The table below lists 17 crystals that contain barium with their transverse speed of sound, Poisson's ratio, elastic constant C33 and longitudinal speed of sound, all calculated with rigid-ion Morse in LAMMPS.

| crystal | structure | transverse speed of sound (km/s) | Poisson's ratio | C33 (GPa) | longitudinal speed of sound (km/s) |
|---|---|---|---|---|---|
| BaSr2Sn3O9 | P-3m1 | 3.7 | 0.25 | 275.70 | 6.5 |
| Ba2SrSn3O9 | P-3m1 | 3.7 | 0.25 | 279.24 | 6.3 |
| Ba3TiSn2O9 | P4/mmm | 3.7 | 0.25 | 258.61 | 6.4 |
| Ba4CaSn5O15 | P4/mmm | 3.6 | 0.25 | 273.86 | 6.3 |
| Ba2CaSn3O9 | P-3m1 | 3.7 | 0.26 | 274.66 | 6.5 |
| Ba2CaSn3O9 | P4/mmm | 3.7 | 0.26 | 278.97 | 6.5 |
| Ba2GeSnO6 | P4/mmm | 3.7 | 0.26 | 273.14 | 6.4 |
| BaCaSn2O6 | P4/mmm | 3.8 | 0.26 | 286.42 | 6.6 |
| BaSrZr2O6 | P4/mmm | 4.2 | 0.26 | 387.84 | 7.4 |
| BaSr2Zr3O9 | P-3m1 | 4.3 | 0.26 | 280.85 | 7.5 |
| BaSr2Ti3O9 | P-3m1 | 4.1 | 0.27 | 334.94 | 7.3 |
| Ba3Ti2SnO9 | P-3m1 | 3.7 | 0.27 | 317.93 | 6.6 |
| BaSrTi2O6 | P4/mmm | 4.0 | 0.27 | 237.26 | 7.2 |
| BaSr2ZrTi2O9 | P-3m1 | 4.1 | 0.27 | 304.00 | 7.3 |
| Ba4CaO5 | I4/m | 2.4 | 0.28 | 143.64 | 4.3 |
| Ba2SnO4 | I4/mmm | 2.7 | 0.29 | 181.92 | 5.0 |
| BaSrTiO4 | I4mm | 3.0 | 0.30 | 181.48 | 5.6 |

The elastic constant C33 is highest for BaSrZr2O6 (387.84 GPa) and lowest for Ba4CaO5 (143.64 GPa). There is a tendency for a higher longitudinal speed of sound to come with a higher elastic constant C33, with some exceptions. For BaSrTi2O6 against Ba2SrSn3O9 it works the other way: the higher longitudinal speed of sound belongs to BaSrTi2O6 (7.2 km/s against 6.3 km/s), but the elastic constant C33 of BaSrTi2O6 is lower (237.26 GPa against 279.24 GPa). Among the 3 crystals that contain zirconium, the mean elastic constant C33 comes to 324.23 GPa. The other crystals reach a mean of 256.98 GPa.